The effective electron mass and Poisson's ratio given here for 9 crystals that contain aluminium are computed values. They come from PBEsol calculations carried out with Quantum ESPRESSO 7.5.

| crystal | structure | electron mass (mₑ) | Poisson's ratio |
|---|---|---|---|
| La2ScAlO6 | Cm | 0.6 | 0.32 |
| AlN | NiAs type | 0.4 | 0.20 |
| Al2Se2S | Cm | 0.4 | 0.24 |
| Al2InAsP2 | P3m1 | 0.3 | 0.28 |
| BaAlSiH | P3m1 | 0.3 | 0.19 |
| BaAlGeH | P3m1 | 0.3 | 0.19 |
| YAl2InN4 | P-42m | 0.2 | 0.34 |
| AlGaInN3 | Cm | 0.2 | 0.28 |
| Al2GaSbAs2 | I-4m2 | 0.1 | 0.27 |

No clear trend links the Poisson's ratio to the effective electron mass here.